Effective hole mass, effective electron mass and band gap across crystals of space group Pmm2

The table below holds calculated values of effective hole mass, effective electron mass and band gap for 6 crystals of space group Pmm2. All of them come from PBEsol runs in GPAW 26.7.0. We expect the band gaps from PBEsol to fall below the measured ones, as they usually do.

| crystal | hole mass (mₑ) | electron mass (mₑ) | band gap (eV) |
|---|---|---|---|
| MgZnHg2Te4 | 0.09 | 0.04 | 0.30 |
| CsGeI2Cl | 0.09 | 0.11 | 0.66 |
| ZnCdSeS | 0.23 | 0.10 | 0.91 |
| Zn8Te7Se | 0.21 | 0.09 | 1.03 |
| Mg2Cd2Te2SeS | 0.30 | 0.14 | 1.14 |
| MgZnSeS | 0.43 | 0.18 | 1.96 |

The band gap peaks at 1.96 eV for MgZnSeS and bottoms out at 0.30 eV for MgZnHg2Te4. Crystals with a larger band gap mostly have a larger effective hole mass as well. Zn8Te7Se and ZnCdSeS go against this tendency: Zn8Te7Se has the larger band gap (1.03 eV against 0.91 eV), yet its effective hole mass is smaller (0.21 mₑ against 0.23 mₑ). The 3 crystals that contain sulfur have a mean band gap of 1.34 eV, the others one of 0.66 eV.